The table below collects the volume per atom and density for 18 crystals of space group P4/mmm that contain molybdenum, computed with r2SCAN in VASP. The mean atomic mass column isn't a calculated result, since it simply follows from the formula.

```
crystal      mean atomic mass (u)  volume per atom (Å³)  density (g/cm³)
RuMo                           99                14.773             11.1
CrMoO6                         30                12.719              4.0
TiRu2Mo                        86                14.562              9.9
WMoSi4                         65                13.403              8.1
W3MoO12                        52                13.766              6.3
NbCu6Mo                        71                12.865              9.2
WMoO6                          47                13.728              5.7
Nb2Ru9Mo                       99                14.385             11.5
HfTa2NbMo4                    127                16.979             12.4
NbAl3Mo4                       70                15.736              7.4
Re3MoO12                       53                13.413              6.6
K2HfMoO6                       45                13.020              5.7
K2ZrMoO6                       36                13.292              4.5
AlCuMo2                        71                14.421              8.1
Al2Co3Mo                       54                11.688              7.7
ZrMoCN                         53                11.316              7.8
TaAl5CuMo                      59                14.976              6.6
Ti2TaAl12Mo                    44                15.375              4.7
```

Of all the crystals here, HfTa2NbMo4 gives the highest density, 12.4 g/cm³, and CrMoO6 the lowest density, 4.0 g/cm³. On the whole, mean atomic mass and density go up together, in the sense that crystals whose mean atomic mass is higher mostly have a higher density.

Take TaAl5CuMo and ZrMoCN, though. The mean atomic mass of TaAl5CuMo is higher, 59 u to 53 u, but its density, at 6.6 g/cm³, is lower than the 7.8 g/cm³ of ZrMoCN. Even with heavier atoms, TaAl5CuMo comes out less dense than ZrMoCN. Its atoms take up more room (14.976 Å³ against 11.316 Å³), and with density being mean atomic mass over volume per atom, that is what does it. On average, the 3 crystals that contain ruthenium come to a density of 10.8 g/cm³, while the remaining crystals average 7.0 g/cm³.